**Crystals that contain selenium: Poisson's ratio, Debye temperature and density**

This table contains Poisson's ratio, Debye temperature and density of 12 crystals that contain selenium. The values come from PET-MAD-S 1.6 calculations run in UPET.

| crystal | structure | Poisson's ratio | elastic Debye temperature (K) | density (g/cm³) |
|---|---|---|---|---|
| Bi2SeSI2 | Pmc2_1 | 0.286 | 101.6 | 6.4 |
| SiSn3Se7S | P1 | 0.245 | 164.2 | 4.5 |
| Cd2TeSe | P-4m2 | 0.353 | 164.3 | 5.6 |
| Zn3Hg3Te4Se2 | P3m1 | 0.327 | 173.1 | 6.8 |
| Pb2SeS | Fd-3m | 0.295 | 194.6 | 7.8 |
| Ba4Y2ScInSe10 | Cm | 0.253 | 213.3 | 5.2 |
| LiAlCd2Se4 | I-42m | 0.314 | 223.8 | 4.6 |
| Cd6TeSeS4 | Cm | 0.296 | 257.0 | 6.3 |
| Mg2SeS | Cm | 0.343 | 299.7 | 2.7 |
| Mg6Te4SeS | C2/m | 0.222 | 322.8 | 4.4 |
| RuSe2 | Pnnm | 0.226 | 426.8 | 7.8 |
| FeSe2 | Pnnm | 0.191 | 459.1 | 7.2 |

Sorting the entries by Poisson's ratio does not produce any clear trend in density.